Longitudinal speed of sound, maximum zone-centre phonon frequency without LO shift and Debye temperature of crystals of space group Pm

The table below lists the longitudinal speed of sound, maximum zone-centre phonon frequency without LO shift and Debye temperature of 15 crystals of space group Pm. All values were calculated with PET-OMAD-S in UPET.

| crystal | longitudinal speed of sound (km/s) | max. phonon at Γ, no LO shift (cm⁻¹) | elastic Debye temperature (K) |
|---|---|---|---|
| Sc2ZnSnN4 | 6.345 | 657.29 | 428.78 |
| Hf2TiIrSi4 | 4.915 | 436.28 | 333.81 |
| ZrTi3Si4 | 7.505 | 443.17 | 590.82 |
| TaNbTe5 | 3.570 | 227.70 | 183.79 |
| ZrTiMo2Si8 | 6.686 | 432.24 | 490.46 |
| Ti3VSi4 | 7.935 | 469.52 | 640.81 |
| Sn2Pb6TeSe7 | 3.129 | 137.69 | 182.61 |
| Cd4Te2SeS | 3.402 | 259.13 | 170.70 |
| In4As3P | 4.077 | 298.49 | 240.03 |
| Al3InAs4 | 4.995 | 356.02 | 316.06 |
| AlGa4In3Sb8 | 3.678 | 306.71 | 212.16 |
| HfNb3Si4 | 6.224 | 427.93 | 473.88 |
| Nb5Pt3Si8 | 5.339 | 451.10 | 344.69 |
| ZrTiPd2Si4 | 5.497 | 437.15 | 329.21 |
| HfTiSi4N8 | 7.676 | 1035.87 | 584.55 |

I found that a higher longitudinal speed of sound usually went together with a higher maximum zone-centre phonon frequency without LO shift. The trend was broken by ZrTiMo2Si8 and Nb5Pt3Si8: although the longitudinal speed of sound of ZrTiMo2Si8 (6.686 km/s) was higher than that of Nb5Pt3Si8 (5.339 km/s), its maximum zone-centre phonon frequency without LO shift (432.24 cm⁻¹) was lower than that of Nb5Pt3Si8 (451.10 cm⁻¹).

A second departure from the tendency appeared for ZrTi3Si4 against Sc2ZnSnN4. The higher longitudinal speed of sound belonged to ZrTi3Si4 (7.505 km/s, compared with 6.345 km/s for Sc2ZnSnN4), but the maximum zone-centre phonon frequency without LO shift we calculated for ZrTi3Si4 (443.17 cm⁻¹) is lower than that for Sc2ZnSnN4 (657.29 cm⁻¹). The highest maximum zone-centre phonon frequency without LO shift in the table was found for HfTiSi4N8, at 1035.87 cm⁻¹, while the lowest maximum zone-centre phonon frequency without LO shift was that of Sn2Pb6TeSe7, at 137.69 cm⁻¹. Splitting the table into the 3 crystals that contain tellurium and the rest gave a mean maximum zone-centre phonon frequency without LO shift of 208.17 cm⁻¹ for the first group and 479.31 cm⁻¹ for the second.